# Mean nearest-neighbour distance, formation energy and density across crystals that contain nickel

Below are calculated mean nearest-neighbour distance, formation energy and density for 6 crystals that contain nickel. Method: PBEsol, program: VASP 6.6.1. The mean atomic mass is simply taken from each formula and isn't part of the calculated results.

```
crystal	structure	mean nearest-neighbour distance (Å)	formation energy (eV/atom)	density (g/cm³)	mean atomic mass (u)
SrHfNi2Sb2	R3m	2.59	-0.674	8.11	104.50
Al6NiPt3Ru2	Cm	2.57	-0.864	10.39	84.00
Mn3Co2Ni4Pt3	P2/m	2.55	-0.055	12.55	91.89
NiMo2	fluorite	2.46	0.707	9.06	83.53
Al2CoNi	Pmma	2.45	-0.643	6.19	42.90
Ti3Ni3Si2Ge	P-62m	2.41	-0.814	6.33	49.83
```

The density runs from 6.19 g/cm³ for Al2CoNi up to 12.55 g/cm³ for Mn3Co2Ni4Pt3. As a rule, though with exceptions, the mean atomic mass is higher where the density is higher.

Compare Al6NiPt3Ru2 and SrHfNi2Sb2: Al6NiPt3Ru2 has a density of 10.39 g/cm³ and SrHfNi2Sb2 one of 8.11 g/cm³, so Al6NiPt3Ru2 has the higher density. Its mean atomic mass is lower, though: 84.00 u for Al6NiPt3Ru2, 104.50 u for SrHfNi2Sb2. SrHfNi2Sb2 comes out less dense than Al6NiPt3Ru2 despite its heavier atoms. This follows from the volume per atom: 21.400 Å³ for SrHfNi2Sb2, 13.424 Å³ for Al6NiPt3Ru2. With density equal to mass over volume per atom, the extra room wins.